# Crystals that contain indium and their shear modulus, longitudinal speed of sound and formation energy

The table lists the shear modulus, longitudinal speed of sound and formation energy of 12 crystals that contain indium, calculated with SevenNet-0 in SevenNet 0.13.0.

<table>
<tr><th>crystal</th><th>shear modulus (GPa)</th><th>longitudinal speed of sound (km/s)</th><th>formation energy (eV/atom)</th></tr>
<tr><td>In2SbAs (P-4m2)</td><td>13.1</td><td>3.284</td><td>−0.1635</td></tr>
<tr><td>In6Sb2AsP3 (P31m)</td><td>14.1</td><td>3.430</td><td>−0.1512</td></tr>
<tr><td>In6CoCu2Au3 (P2/m)</td><td>14.6</td><td>3.200</td><td>−0.0721</td></tr>
<tr><td>In7Sb2P5 (R3m)</td><td>15.6</td><td>3.627</td><td>−0.1548</td></tr>
<tr><td>Ga5InSb3As3 (Cm)</td><td>18.2</td><td>3.615</td><td>−0.2105</td></tr>
<tr><td>In2Ag3BiO6 (C2/m)</td><td>19.9</td><td>4.073</td><td>−0.9879</td></tr>
<tr><td>InCu4Ag (F-43m)</td><td>27.5</td><td>4.095</td><td>−0.0009</td></tr>
<tr><td>Sc2GaInO6 (P1)</td><td>44.3</td><td>5.974</td><td>−2.5825</td></tr>
<tr><td>Sc2GaInO6 (P-6m2)</td><td>60.9</td><td>7.015</td><td>−2.5782</td></tr>
<tr><td>AlIn3O6 (R32)</td><td>61.5</td><td>6.148</td><td>−1.9087</td></tr>
<tr><td>AlIn3O6 (R3)</td><td>64.2</td><td>6.167</td><td>−1.9074</td></tr>
<tr><td>Sc4InN5 (R-3m)</td><td>90.1</td><td>7.564</td><td>−1.5136</td></tr>
</table>

A higher longitudinal speed of sound is, for most entries, accompanied by a lower formation energy. One exception concerns InCu4Ag and In2SbAs. The longitudinal speed of sound is higher for InCu4Ag (4.095 km/s) than for In2SbAs (3.284 km/s), whereas the formation energy is higher for InCu4Ag (−0.0009 eV/atom) than for In2SbAs (−0.1635 eV/atom).